# Crystals of four elements: calculated elastic constant C11, elastic constant C12 and Poisson's ratio

Collected here are the elastic constant C11, elastic constant C12 and Poisson's ratio of 17 crystals of four elements. None of the values is taken from experiment, since each was obtained in a MACE-MPA-0 calculation with MACE.

```json
[
  {"crystal": "HfNb2CN2 (P3m1)", "C11 (GPa)": 465, "C12 (GPa)": 215, "Poisson's ratio": 0.322},
  {"crystal": "ScAlGa2O6 (P-6m2)", "C11 (GPa)": 258, "C12 (GPa)": 202, "Poisson's ratio": 0.350},
  {"crystal": "ZrTi5CrN7 (I4mm)", "C11 (GPa)": 415, "C12 (GPa)": 183, "Poisson's ratio": 0.271},
  {"crystal": "CoNiIrSi6 (P3m1)", "C11 (GPa)": 229, "C12 (GPa)": 139, "Poisson's ratio": 0.383},
  {"crystal": "MgGeSn2O6 (R3)", "C11 (GPa)": 209, "C12 (GPa)": 134, "Poisson's ratio": 0.351},
  {"crystal": "Ti4VCN4 (R3m)", "C11 (GPa)": 442, "C12 (GPa)": 131, "Poisson's ratio": 0.239},
  {"crystal": "ScAl2BiO6 (P-3m1)", "C11 (GPa)": 214, "C12 (GPa)": 124, "Poisson's ratio": 0.313},
  {"crystal": "ZnSiBi2O6 (R3)", "C11 (GPa)": 196, "C12 (GPa)": 113, "Poisson's ratio": 0.376},
  {"crystal": "AlNiRuMo (P4mm)", "C11 (GPa)": 324, "C12 (GPa)": 104, "Poisson's ratio": 0.300},
  {"crystal": "KNb2BiO6 (Fm-3m)", "C11 (GPa)": 273, "C12 (GPa)": 98, "Poisson's ratio": 0.321},
  {"crystal": "HfTi2Pb3O9 (P4mm)", "C11 (GPa)": 181, "C12 (GPa)": 83, "Poisson's ratio": 0.356},
  {"crystal": "Zr2AlBiTe2 (P-4m2)", "C11 (GPa)": 124, "C12 (GPa)": 70, "Poisson's ratio": 0.239},
  {"crystal": "MgSc2Si2O8 (P-3c1)", "C11 (GPa)": 135, "C12 (GPa)": 69, "Poisson's ratio": 0.368},
  {"crystal": "CaHgSeO (P3m1)", "C11 (GPa)": 74, "C12 (GPa)": 47, "Poisson's ratio": 0.443},
  {"crystal": "Ba2NaBrO6 (Fm-3m)", "C11 (GPa)": 119, "C12 (GPa)": 46, "Poisson's ratio": 0.264},
  {"crystal": "AlGa3SbAs3 (P3m1)", "C11 (GPa)": 93, "C12 (GPa)": 41, "Poisson's ratio": 0.290},
  {"crystal": "RbScPBr (R3m)", "C11 (GPa)": 59, "C12 (GPa)": 27, "Poisson's ratio": 0.309}
]
```

A close match in Poisson's ratio between HfNb2CN2 and KNb2BiO6, 0.322 compared with 0.321, does not carry over to the elastic constant C11, which is 465 GPa for the former and 273 GPa for the latter. Sorting the crystals by Poisson's ratio does not bring their elastic constant C11 into any recognizable order.

Whether every one of these crystals can be made is not something these calculations reveal, and some of them exist only on paper.